Here are 13 point defects in crystals that contain caesium. Their substitution energy and gap between filled and empty levels were calculated with r2SCAN in VASP.

```
crystal,crystal structure,defect,substitution energy (eV),gap between filled and empty levels (eV)
Cs2PtBr6,Fm-3m,"V-doped, cell of 36 atoms",-2.4,0.0
CsRbSnI6,F-43m,"Ga-doped, cell of 36 atoms",0.9,0.0
Cs2TeI6,Fm-3m,"Se-doped, cell of 36 atoms",1.0,1.4
CsAg2Br3,Cmcm,"Cl-doped, cell of 24 atoms",-0.1,2.6
CsLi3S2,P-3m1,"As-doped, cell of 36 atoms",3.3,0.0
CsCdBr3,P6_3/mmc,"Sb-doped, cell of 30 atoms",3.1,0.0
Cs2PtI6,Fm-3m,"Ga-doped, cell of 36 atoms",-0.2,0.0
CsCl,rock salt,"Te-doped, cell of 32 atoms",3.8,0.0
CsF,rock salt,"Ba-doped, cell of 32 atoms",0.3,0.0
CsO,Immm,"Cl-doped, cell of 32 atoms",-0.4,0.0
Cs3TaO8,I-42m,"N-doped, cell of 24 atoms",2.6,2.2
CsAl3,I-4m2,"Sn-doped, cell of 24 atoms",-0.3,0.0
Cs2NaLaCl6,Fm-3m,"Ca-doped, cell of 40 atoms",0.6,0.0
```

There is no clear relation between the substitution energy and the gap between filled and empty levels in this table.